The values below are mean nearest-neighbour distance, formation energy and shear modulus of 8 crystals of space group Cmmm, computed with MACE-MPA-0 as implemented in MACE. The column for mean atomic mass is derived from the formula alone.

```
crystal      mean atomic mass (u)  mean nearest-neighbour distance (Å)  formation energy (eV/atom)  shear modulus (GPa)
PdIr3Si8                    75.65                               2.4798                       −0.43                 27.0
Fe4PdRu                     71.81                               2.5099                        0.12                 49.7
Fe3Co2NiSn6                 88.03                               2.6302                       −0.08                 60.1
Mg3HgO4                     42.19                               2.1543                       −2.08                 50.7
MnFeNi6                     57.87                               2.4919                       −0.11                 99.5
YCo4Ni                      63.89                               2.4764                       −0.13                 63.3
NaSrSn2O6                   44.40                               2.1731                       −1.90                 58.6
TiMo                        71.91                               2.6808                       −0.10                 53.5
```

Across the table, knowing the shear modulus of a crystal says little about its mean atomic mass. The 3 crystals that contain nickel have a mean shear modulus of 74.3 GPa, the others a mean of 47.9 GPa. Of all entries, MnFeNi6 has the highest shear modulus, 99.5 GPa, and PdIr3Si8 the lowest, 27.0 GPa.